For 11 crystals that contain tungsten, the Young's modulus and formation energy were calculated with PET-MAD-S 1.6 using UPET. The values are given below.

| crystal | Young's modulus (GPa) | formation energy (eV/atom) |
|---|---|---|
| ZrWSe4 (Pc) | 85.84 | -0.71 |
| Nb2WMo3 (P3m1) | 203.47 | -0.04 |
| WMoSiGe3 (Amm2) | 335.97 | -0.06 |
| WSiGe (Cmme) | 363.49 | -0.06 |
| W3Mo5 (P2/m) | 262.24 | 0.00 |
| Ti2WSnS8 (C2/m) | 71.03 | -1.03 |
| ZrHf2W3N6 (P3) | 396.08 | -1.07 |
| W3Mo2Si10 (Fmmm) | 408.26 | -0.37 |
| AgPtW3Mo3 (Pmmm) | 212.10 | 0.32 |
| Zr2TiWSi8 (C222) | 250.93 | -0.41 |
| TiW2SnS8 (C2/m) | 74.08 | -0.82 |

The highest formation energy in the table is found for AgPtW3Mo3 (0.32 eV/atom), and the lowest formation energy for ZrHf2W3N6 (-1.07 eV/atom). When formation energy is compared with Young's modulus, no clear pattern is found for these crystals. Averaged over the 5 crystals that contain molybdenum, the formation energy comes to -0.03 eV/atom, while the other crystals give a mean of -0.68 eV/atom.